A table of formation energy, density of states near the Fermi level and volume per atom for crystals that contain tantalum

The table below lists the formation energy, density of states near the Fermi level and volume per atom of 18 crystals that contain tantalum, calculated with optB86b-vdW in VASP 6.6.1.

```
crystal,formation energy (eV/atom),DOS within 0.2 eV of the Fermi level (states/eV per atom),volume per atom (Å³)
Ta2WN3 (Amm2),-1.0143,0.354,10.615
HfTa3Si2Ge2 (Pm),-0.3074,0.572,16.414
Ta5Mo3 (P4/mmm),-0.1600,0.895,16.881
Ta2VN3 (Amm2),-1.3242,0.102,10.137
Ti2TaC3 (P-3m1),-0.9153,0.263,10.457
Ta2NbCN2 (P3m1),-1.0347,0.410,11.024
TiTaAl5W (P4/mmm),-0.2151,0.550,15.837
Ta2W3 (R-3m),-0.1125,0.406,16.557
TiTaNbAl5 (P4/mmm),-0.3377,0.361,16.205
TaMoC2 (P4/mmm),-0.3036,0.469,10.745
ZrTa (P-3m1),0.2450,1.547,20.188
TaAlCN (P3m1),-0.5860,0.499,12.570
Ta3CN2 (Amm2),-1.0281,0.226,11.672
ZrTaC2 (P4/mmm),-0.8470,0.287,11.932
TiTa2N3 (Amm2),-1.4333,0.512,10.484
TaSi (NiAs type),-0.2572,0.480,15.912
Ta2Se5 (Cmmm),-0.3283,0.598,28.169
Hf2TaN (Cmmm),-0.8649,0.436,16.075
```

Compare the volume per atom and density of states near the Fermi level columns: a larger volume per atom tends to go with a higher density of states near the Fermi level. Not every pair follows this. For TiTaNbAl5 and TiTa2N3 the volume per atom is 16.205 Å³ and 10.484 Å³, and the density of states near the Fermi level is 0.361 states/eV per atom and 0.512 states/eV per atom, so TiTaNbAl5 has the larger volume per atom but the lower density of states near the Fermi level. The density of states near the Fermi level ranges from 0.102 states/eV per atom for Ta2VN3 up to 1.547 states/eV per atom for ZrTa. Keep in mind that such calculations cannot show whether every one of these crystals can be made, and some are known only on paper.